## Computed band gap and effective electron mass across crystals of three elements

Calculations with PBE, carried out in GPAW, give the band gap and effective electron mass of the 20 crystals of three elements listed below. All calculations start from structures relaxed earlier with r2SCAN.

\begin{tabular}{lrr}
\hline
crystal & band gap (eV) & electron mass (mₑ) \\
\hline
Si3CO8 (Fmm2) & 5.5 & 0.63 \\
SiS2O6 (P2\_1/c) & 5.4 & 0.89 \\
ZrHfO4 (P2\_1) & 3.6 & 1.39 \\
SnSiO4 (I-4) & 3.4 & 0.60 \\
LaAgO2 (R-3m) & 3.0 & 0.75 \\
Cd2HF3 (Pn-3m) & 2.8 & 0.87 \\
Mg6Se5S (Cm) & 2.6 & 0.20 \\
Rb2SnCl6 (Fm-3m) & 2.6 & 0.51 \\
SnSiO4 (Pmma) & 2.3 & 0.55 \\
MgHfO3 (P4mm) & 2.2 & 0.41 \\
Cs3AuTe (P6\_3/mmc) & 2.0 & 0.57 \\
ZrP2S6 (Fdd2) & 2.0 & 1.65 \\
Cs3AuS (P6\_3/mmc) & 1.8 & 0.58 \\
ZnSnO3 (R3c) & 1.4 & 0.20 \\
Tl3AsS3 (R3m) & 1.1 & 0.42 \\
Y3CCl5 (P-62m) & 1.1 & 0.45 \\
NaBiTe2 (Fdd2) & 0.9 & 0.21 \\
CsHgF3 (cubic perovskite) & 0.8 & 0.34 \\
Zn3TeSe2 (P6\_3mc) & 0.6 & 0.09 \\
WSnO5 (Pmc2\_1) & 0.4 & 0.38 \\
\hline
\end{tabular}

At one end of the range lies ZrP2S6, with an effective electron mass of 1.65 mₑ. At the other lies Zn3TeSe2, with 0.09 mₑ. In most cases, a crystal with a larger band gap also has a larger effective electron mass.

Compared with Y3CCl5, Mg6Se5S has the larger band gap (2.6 eV against 1.1 eV). Even so, its effective electron mass is smaller: 0.20 mₑ against 0.45 mₑ. The 3 crystals that contain tellurium have a mean effective electron mass of 0.29 mₑ, the others one of 0.64 mₑ.